### Table of defect formation energy and maximum shift of a host atom: cadmium vacancies

This table holds defect formation energy and maximum shift of a host atom of 17 cadmium vacancies. Each value is an r2SCAN result from VASP 6.6.1.

| crystal | crystal structure | defect | defect formation energy (eV) | max. shift of a host atom (Å) |
|---|---|---|---|---|
| AlInCdTe4 | I-4 | Cd vacancy, cell of 34 atoms | 2.75 | 0.297 |
| MgZnCd4Se6 | Cm | Cd vacancy (site 4 of 4), cell of 35 atoms | 3.81 | 0.268 |
| CdCu2GeSe4 | I-42m | Cd vacancy, cell of 31 atoms | 1.89 | 0.223 |
| MgCdSeS | P3m1 | Cd vacancy, cell of 35 atoms | 3.87 | 0.267 |
| In2CdO4 | spinel | Cd vacancy, cell of 27 atoms | 6.16 | 0.127 |
| Mg2Cd3Ag3 | P-6m2 | Cd vacancy, cell of 23 atoms | 0.66 | 0.190 |
| MgZn2Cd3O6 | P3m1 | Cd vacancy (site 3 of 3), cell of 35 atoms | 5.48 | 0.099 |
| KCdSb | P4/nmm | Cd vacancy, cell of 23 atoms | 1.38 | 0.130 |
| Cd5SeS4 | R3m | Cd vacancy (site 4 of 5), cell of 29 atoms | 4.35 | 0.279 |
| Cd6SeS5 | Cm | Cd vacancy (site 3 of 6), cell of 35 atoms | 4.39 | 0.212 |
| CdO | rock salt | Cd vacancy, cell of 31 atoms | 2.07 | 0.165 |
| TiCd2SnO6 | R3 | Cd vacancy (site 1 of 2), cell of 39 atoms | 5.98 | 0.155 |
| Cr2CdSe4 | spinel | Cd vacancy, cell of 27 atoms | 2.45 | 0.074 |
| Na5Cd2As3 | I4/mmm | Cd vacancy, cell of 29 atoms | 1.82 | 0.509 |
| Zn2CdSeS2 | I-4m2 | Cd vacancy, cell of 29 atoms | 4.10 | 0.142 |
| RbCdF3 | cubic perovskite | Cd vacancy, cell of 39 atoms | 7.82 | 0.256 |
| ZnCd3S4 | P-43m | Cd vacancy, cell of 31 atoms | 4.43 | 0.137 |

Across these crystals, maximum shift of a host atom does not follow defect formation energy in any clear way. 0.509 Å for the Cd vacancy in Na5Cd2As3 is the largest maximum shift of a host atom listed. The smallest is 0.074 Å, for the Cd vacancy in Cr2CdSe4. All defects here are neutral, and atoms are exchanged with the pure elements.